## Crystals that contain selenium: calculated minimum direct gap and volume per atom

The table lists the minimum direct gap and volume per atom of 12 crystals that contain selenium, calculated at the r2SCAN+D3(BJ) level with GPAW 26.7.0.

```json
[
  {"crystal": "In4TeSe2S", "structure": "P3m1", "minimum direct gap (eV)": 0.648, "volume per atom (Å³)": 29.94},
  {"crystal": "Ga8Te3Se5", "structure": "P3m1", "minimum direct gap (eV)": 0.879, "volume per atom (Å³)": 26.65},
  {"crystal": "AlCd2AgSe4", "structure": "I-42m", "minimum direct gap (eV)": 1.322, "volume per atom (Å³)": 26.26},
  {"crystal": "MgCd3Se2S2", "structure": "Cmm2", "minimum direct gap (eV)": 1.769, "volume per atom (Å³)": 25.92},
  {"crystal": "MgSe", "structure": "zinc blende", "minimum direct gap (eV)": 3.410, "volume per atom (Å³)": 25.90},
  {"crystal": "In2SeS", "structure": "Cm", "minimum direct gap (eV)": 1.821, "volume per atom (Å³)": 25.14},
  {"crystal": "Zr2TiSe6", "structure": "C2/m", "minimum direct gap (eV)": 0.425, "volume per atom (Å³)": 24.18},
  {"crystal": "Na4SeS", "structure": "P4/mmm", "minimum direct gap (eV)": 2.888, "volume per atom (Å³)": 23.87},
  {"crystal": "PtSnSe4", "structure": "P2/m", "minimum direct gap (eV)": 0.865, "volume per atom (Å³)": 23.56},
  {"crystal": "PdSe2", "structure": "Fd-3m", "minimum direct gap (eV)": 0.639, "volume per atom (Å³)": 22.70},
  {"crystal": "MoSeS", "structure": "C2/m", "minimum direct gap (eV)": 1.580, "volume per atom (Å³)": 19.20},
  {"crystal": "WSeS", "structure": "R3m", "minimum direct gap (eV)": 1.839, "volume per atom (Å³)": 19.18}
]
```

For the crystals listed, the minimum direct gap shows no evident dependence on the volume per atom. The volume per atom of AlCd2AgSe4 (26.26 Å³) is close to that of MgSe (25.90 Å³), whereas their minimum direct gap values, 1.322 eV and 3.410 eV, are distinctly different. The largest minimum direct gap in the table, 3.410 eV, belongs to MgSe, and the smallest, 0.425 eV, to Zr2TiSe6.